The table below lists the surface energy, mean nearest-neighbour distance, ionisation energy and band gap of 15 films that contain cadmium. All values were calculated with r2SCAN in the unnamed plane-wave code.

| crystal | crystal structure | film | surface energy (J/m²) | mean nearest-neighbour distance (Å) | ionisation energy (eV) | band gap (eV) |
|---|---|---|---|---|---|---|
| Cs4CdAsP(11-20) | R3m | 6.2 Å | 0.18 | 3.058 | 1.63 | 0.7 |
| BaCd2As2(10-11) | P-3m1 | 6.9 Å | 0.72 | 2.744 | 4.34 | 0.8 |
| Cd2Hg2Te3Se(11-20) | R3m | 6.9 Å | 0.23 | 2.726 | 5.38 | 1.3 |
| MgZn2Cd2Te5(11-20) | R3m | 6.7 Å | 0.31 | 2.678 | 5.57 | 2.1 |
| Zn2CdHg2Te5(010) | Imm2 | 4.5 Å | 0.19 | 2.666 | 5.27 | 1.8 |
| MgCd4Te4S(010) | Cm | 6.9 Å | 0.33 | 2.666 | 5.71 | 2.1 |
| Mg2Cd2HgTeSe4(100) | C2 | 9.7 Å | 0.60 | 2.574 | 6.09 | 1.6 |
| Cd5Se4S(100) | Imm2 | 6.5 Å | 0.41 | 2.564 | 5.92 | 1.9 |
| Cd2PCl(11-20) | R3m | 10.8 Å | 0.24 | 2.473 | 5.09 | 1.2 |
| Zn4CdTeSe4(11-20) | R3m | 6.1 Å | 0.33 | 2.453 | 5.81 | 2.2 |
| Mg2CdSeS2(100) | Cmc2_1 | 6.2 Å | 0.62 | 2.421 | 6.32 | 3.2 |
| CdSiP2(110) | I-42d | 18.0 Å | 0.81 | 2.313 | 5.69 | 1.4 |
| CdAg2SiS4(100) | I-42m | 8.3 Å | 0.81 | 2.245 | 5.98 | 0.5 |
| CdSnO3(11-20) | R3c | 11.1 Å | 1.34 | 2.060 | 6.75 | 1.2 |
| CdSiN2(010) | Pna2_1 | 16.7 Å | 1.92 | 1.850 | 5.74 | 1.9 |

The highest surface energy in the table was found for CdSiN2(010) (1.92 J/m²), the lowest for Cs4CdAsP(11-20) (0.18 J/m²). Crystals with a higher surface energy generally had a smaller mean nearest-neighbour distance. A comparison of BaCd2As2(10-11) and Cd2PCl(11-20) gave a contrary result: BaCd2As2(10-11) had a higher surface energy (0.72 J/m², against 0.24 J/m² for Cd2PCl(11-20)), but its mean nearest-neighbour distance was larger (2.744 Å, against 2.473 Å).